With r2SCAN in the unnamed code, the band gap, effective electron mass and formation energy were calculated for 13 crystals of four elements. The table collects the results. These results say nothing about whether each crystal can be made. A number of them exist only on paper.

| crystal | band gap (eV) | electron mass (mₑ) | formation energy (eV/atom) |
|---|---|---|---|
| AlGa3Sb3P (R3m) | 0.4 | 0.16 | −0.273 |
| AlGaIn4N6 (Cm) | 0.8 | 0.10 | −0.402 |
| Ga3CuAs2Se2 (P-4m2) | 0.3 | 0.05 | −0.506 |
| Zn4CdTeSe4 (Imm2) | 1.1 | 0.11 | −0.754 |
| Zr2PtSnS8 (C2/m) | 0.8 | 0.44 | −1.076 |
| Y2Sc3InN6 (Pm) | 1.5 | 0.50 | −1.625 |
| BaSr3Sb2O (I4mm) | 1.2 | 0.23 | −1.845 |
| HfCd2SnO6 (C2/m) | 2.4 | 0.28 | −2.189 |
| BaCaSO (Cmcm) | 2.6 | 0.68 | −2.538 |
| Sr2CdSe2F2 (P-4m2) | 2.4 | 0.30 | −2.706 |
| SrSc2SnO6 (R32) | 1.9 | 0.45 | −2.939 |
| ZrTiAl4O10 (Amm2) | 3.6 | 3.89 | −3.328 |
| Hf2NbAlO8 (I-4) | 3.5 | 1.54 | −3.408 |

- On the whole, band gap follows effective electron mass: where the effective electron mass is larger, the band gap tends to be larger.
- One exception is Zr2PtSnS8: its effective electron mass is larger than that of BaSr3Sb2O (0.44 mₑ against 0.23 mₑ), yet its band gap is smaller, at 0.8 eV against 1.2 eV.
- A mean effective electron mass of 1.42 mₑ is found for the 4 crystals that contain aluminium, and one of 0.34 mₑ for all others.
- Of all entries, ZrTiAl4O10 has the largest effective electron mass (3.89 mₑ) and Ga3CuAs2Se2 the smallest (0.05 mₑ).